The table lists the maximum zone-centre phonon frequency without LO shift, minimum optical phonon frequency and mean nearest-neighbour distance of 14 crystals of space group I-4. All values were calculated with SevenNet-l3i5 in SevenNet.

| crystal | max. phonon at Γ, no LO shift (cm⁻¹) | min. optical phonon at Γ (cm⁻¹) | mean nearest-neighbour distance (Å) |
|---|---|---|---|
| Mg4NbInO8 | 798.04 | 100 | 1.924 |
| MgCdPb2As4 | 232.64 | 44 | 2.693 |
| GaIn2AsN4 | 561.45 | 57 | 2.042 |
| Si4GeC5 | 749.77 | 241 | 1.907 |
| LaYScAlO6 | 730.80 | -174 | 2.028 |
| BaSrHfSnO6 | 765.77 | -40 | 2.218 |
| Si4PbC5 | 734.54 | 162 | 1.930 |
| ZnHg4Te4Se | 162.31 | 22 | 2.713 |
| ZnIn2S4 | 308.58 | 78 | 2.411 |
| MgCdPb2N4 | 490.69 | 83 | 2.162 |
| ScSbO4 | 855.03 | 77 | 1.900 |
| MgCdPb2P4 | 295.95 | 60 | 2.618 |
| MgCdPb2Sb4 | 222.66 | 30 | 2.891 |
| LaScAlInO6 | 739.71 | -191 | 2.017 |

A larger mean nearest-neighbour distance usually means a lower maximum zone-centre phonon frequency without LO shift in this table. The link is a tendency, not an exact one. Compare BaSrHfSnO6 with LaYScAlO6. The mean nearest-neighbour distance of BaSrHfSnO6 is larger, 2.218 Å against 2.028 Å. But the maximum zone-centre phonon frequency without LO shift of BaSrHfSnO6 is higher, 765.77 cm⁻¹ against 730.80 cm⁻¹.

A phonon frequency below zero appears in this table. This sign denotes an imaginary frequency. So the structure is not stable in this form. The calculations treat all these crystals alike. They do not reveal whether each can be made. Some exist only on paper.